# Calculated change in volume per atom and distance to the site's neighbours for point defects in crystals that contain selenium

I ran PBEsol calculations in CP2K for 12 point defects in crystals that contain selenium, and the table gives their change in volume per atom and distance to the site's neighbours.

| crystal | crystal structure | defect | change in volume (%) | mean distance to neighbours (Å) |
|---|---|---|---|---|
| GeSn2Te2Se | P3m1 | Tl-doped, cell of 24 atoms | 0.1 | 3.041 |
| CdHgTeSe | Pmm2 | 12.5% Br | 0.7 | 2.985 |
| SnSe | rock salt | Li-doped, cell of 32 atoms | -1.2 | 2.934 |
| MgSe | rock salt | Cl-doped, cell of 54 atoms | 0.6 | 2.869 |
| Cd3Se2S | P3m1 | 25% Sb | 2.5 | 2.835 |
| ScZrAgSe4 | Imma | Lu-doped, cell of 28 atoms | 0.9 | 2.782 |
| LaY3Se4 | Pm-3m | Lu-doped, cell of 32 atoms | -1.8 | 2.773 |
| InAgSe2 | I-42d | Hg-doped, cell of 40 atoms | -0.2 | 2.664 |
| Cu2HgSnSe4 | I-42m | In-doped, cell of 40 atoms | -0.5 | 2.623 |
| AlCuSe2 | I-42d | 10% Ag | 1.2 | 2.583 |
| Bi2SeO2 | I4/mmm | Au-doped, cell of 25 atoms | 4.9 | 2.568 |
| ZnCdHg4Se6 | Cm | 16.7% P | -3.1 | 2.442 |

There is no clear trend linking the change in volume per atom to the distance to the site's neighbours in these results.